### Table of effective electron mass and minimum direct gap for crystals that contain selenium

We calculated the effective electron mass and minimum direct gap of 12 crystals that contain selenium. The method was MGGAC. The program was VASP. The results are collected in the table below. The structures used here were not relaxed with the same method. They were relaxed beforehand with HSE06. The mean atomic mass is not a calculated result. It follows directly from the chemical formula.

```
crystal              electron mass (mₑ)  minimum direct gap (eV)  mean atomic mass (u)
LiAl2AgSe4 (I-4)                   0.26                    3.503                 60.58
Al2TeSe2 (P1)                      0.41                    3.124                 67.90
Mg5HgSe2S4 (P3m1)                  0.33                    2.273                 50.69
CdAg2SiSe2S2 (C2)                  0.22                    1.754                 72.29
MgPb2SeS2 (I4/mmm)                 0.32                    1.714                 96.97
MgAg2GeSe2S2 (Fmm2)                0.23                    1.407                 66.84
MgSn2SeS2 (I4/mmm)                 0.35                    1.139                 67.47
CdAg2GeSe2S2 (Fmm2)                0.17                    1.111                 77.86
ZnAg2GeSe2S2 (Fmm2)                0.18                    1.042                 71.98
Ge2Bi2Se5 (Cm)                     0.21                    0.887                106.45
MgGe2SeS2 (I4/mmm)                 0.18                    0.866                 52.11
Ag2HgGeSe2S2 (Fmm2)                0.13                    0.799                 88.88
```

Let us start with the minimum direct gap. LiAl2AgSe4 has the largest minimum direct gap in the table, at 3.503 eV. Ag2HgGeSe2S2 has the smallest, at 0.799 eV. A pattern appears when we sort by minimum direct gap. As the minimum direct gap becomes larger, the effective electron mass mostly becomes larger. Some crystals may break the pattern. Here is one exception. The minimum direct gap of LiAl2AgSe4 is 3.503 eV, and that of MgSn2SeS2 is 1.139 eV. So LiAl2AgSe4 has the larger minimum direct gap. But the effective electron mass of LiAl2AgSe4 is smaller: 0.26 mₑ, compared with 0.35 mₑ for MgSn2SeS2. Here is one more case that does not follow the tendency. It concerns CdAg2GeSe2S2 and Ge2Bi2Se5. CdAg2GeSe2S2 has a larger minimum direct gap than Ge2Bi2Se5 (1.111 eV and 0.887 eV). But CdAg2GeSe2S2 has a smaller effective electron mass (0.17 mₑ and 0.21 mₑ). Consider MgGe2SeS2 0.866 eV, MgSn2SeS2 1.139 eV, MgPb2SeS2 1.714 eV. From one crystal to the next, one element is replaced by the next heavier one in its group. Each time, the minimum direct gap increases. Some crystals contain germanium. There are 6 of them. On average, their minimum direct gap is 1.019 eV. For the others, the average is 2.251 eV.